## Band gaps: crystals that contain magnesium

This table holds calculated band gaps for 8 crystals that contain magnesium. The method is HSE06@PBE, and the program is GPAW. Structure relaxation was done separately, with PBEsol. The mean atomic mass is read off the formula. It is not an output of the calculations.

| crystal | structure | mean atomic mass (u) | band gap (eV) |
|---|---|---|---|
| NaMgSb | P4/nmm | 56 | 1.6 |
| Mg3Ag2Se4 | P-43m | 67 | 1.8 |
| MgHfO3 | cubic perovskite | 50 | 2.3 |
| MgZn3Se4 | Cm | 67 | 2.5 |
| Mg4PNCl2 | I-4m2 | 27 | 2.6 |
| Mg2ZnS3 | P-3m1 | 35 | 2.7 |
| MgAl4CdS8 | F-43m | 36 | 3.5 |
| Mg2Al3InO8 | Cm | 27 | 4.7 |

- Crystals with a higher mean atomic mass mostly have a smaller band gap.
- Mg4PNCl2 and MgAl4CdS8 are one counterexample. The mean atomic mass of MgAl4CdS8 (36 u) is higher than that of Mg4PNCl2 (27 u), but the band gap of MgAl4CdS8 (3.5 eV) is larger than that of Mg4PNCl2 (2.6 eV).
- The band gap ranges from 1.6 eV for NaMgSb up to 4.7 eV for Mg2Al3InO8.